Calculated density and volume per atom for crystals of three elements

Listed below are 18 crystals of three elements with their density and volume per atom, as calculated with optB88-vdW in CP2K 2026.2. The mean atomic mass listed for each crystal followed from its formula and was not computed.

```
crystal                    mean atomic mass (u)  density (g/cm³)  volume per atom (Å³)
AlB5N6 (Amm2)                              13.8             2.29                 9.960
Sc3AlN4 (C2/m)                             27.2             4.21                10.731
TiGeO4 (Cmmm)                              30.7             4.97                10.270
K2PtH4 (I4/mmm)                            39.6             3.68                17.858
RbNbO3 (Amm2)                              45.3             5.39                13.948
SrGeN2 (P4/nmm)                            47.1             5.36                14.575
Zr2SeS3 (P3m1)                             59.6             4.21                23.503
AgGaS2 (I-42d)                             60.4             4.50                22.297
BaClF (P4/nmm)                             63.9             4.44                23.928
TiPtSi2 (Pmn2_1)                           74.8             7.91                15.707
HfTi3Ge2 (I4mm)                            77.9             7.53                17.168
HfPbO3 (cubic perovskite)                  86.7            10.18                14.146
WMoSe4 (P-3m1)                             99.3             7.69                21.431
Ti3RuOs2 (P-3m1)                          104.2            11.72                14.761
GeSb2Te4 (I-4m2)                          118.1             5.84                33.572
CdSnSb2 (I-42d)                           118.7             5.35                36.860
Cd3HgTe4 (Pm)                             131.0             5.87                37.043
InHgPt (R3m)                              170.2            12.22                23.121
```

Of the crystals listed, Cd3HgTe4 had the largest volume per atom, 37.043 Å³, and AlB5N6 had the smallest volume per atom, 9.960 Å³. The crystals with the higher mean atomic mass generally also had the larger volume per atom.

The tendency did not hold for Ti3RuOs2 and Zr2SeS3. With a higher mean atomic mass (104.2 u against 59.6 u), Ti3RuOs2 nevertheless had the smaller volume per atom of the two (14.761 Å³ against 23.503 Å³). Another exception was found for HfPbO3 and K2PtH4. Although HfPbO3 had the higher mean atomic mass, at 86.7 u compared with 39.6 u for K2PtH4, its volume per atom (14.146 Å³) was smaller than that of K2PtH4 (17.858 Å³). Divided into the 3 crystals that contain nitrogen and the remaining ones, the table gave mean values of volume per atom of 11.755 Å³ and 21.708 Å³.